### Band gaps of crystals of space group Pmc2_1

We calculated the band gaps of 10 crystals of space group Pmc2_1 with PBE+D3(BJ). The runs were done in Quantum ESPRESSO. The table shows the results. Note on the mean atomic mass: it is taken from the formula. It was not calculated.

```
crystal    band gap (eV)  mean atomic mass (u)
AuSbPI              0.00                 119.2
Sn2SeS3             0.70                  68.8
Sb2SeSI2            1.31                 101.4
BiAsS2I2            1.40                 100.3
BiSbS2I2            1.60                 108.1
Bi2SeSCl2           1.70                 100.0
MgZnSe2             1.95                  61.9
MgZnO2              2.14                  30.4
SeO2                3.53                  37.0
SrH4O3              4.51                  17.5
```

Crystals with a higher mean atomic mass mostly have a smaller band gap. One exception is BiSbS2I2. It has a higher mean atomic mass than Sn2SeS3 (108.1 u against 68.8 u), but a larger band gap (1.60 eV against 0.70 eV). The band gap is largest for SrH4O3 (4.51 eV) and smallest for AuSbPI (0.00 eV).